The table lists volume per atom and minimum optical phonon frequency for 7 crystals that contain lithium. All values were calculated with optB88-vdW in VASP.

| crystal | volume per atom (Å³) | min. optical phonon at Γ (cm⁻¹) |
|---|---|---|
| Li2O (antifluorite) | 8.22 | 440 |
| Li3Sb (Fm-3m) | 17.51 | 163 |
| LiI (wurtzite) | 32.53 | 31 |
| Li3As (Fm-3m) | 14.34 | 177 |
| LiRh2As (Heusler) | 13.14 | 157 |
| LiSnBi (half-Heusler) | 32.28 | 95 |
| Li3Bi (Fm-3m) | 18.72 | 153 |

As a rule, a larger volume per atom comes with a lower minimum optical phonon frequency. The rule is not strict. Li3Sb and LiRh2As are one exception. The volume per atom of Li3Sb is larger (17.51 Å³ against 13.14 Å³). But its minimum optical phonon frequency is higher (163 cm⁻¹ against 157 cm⁻¹). Li2O has the highest minimum optical phonon frequency, at 440 cm⁻¹. LiI has the lowest, at 31 cm⁻¹.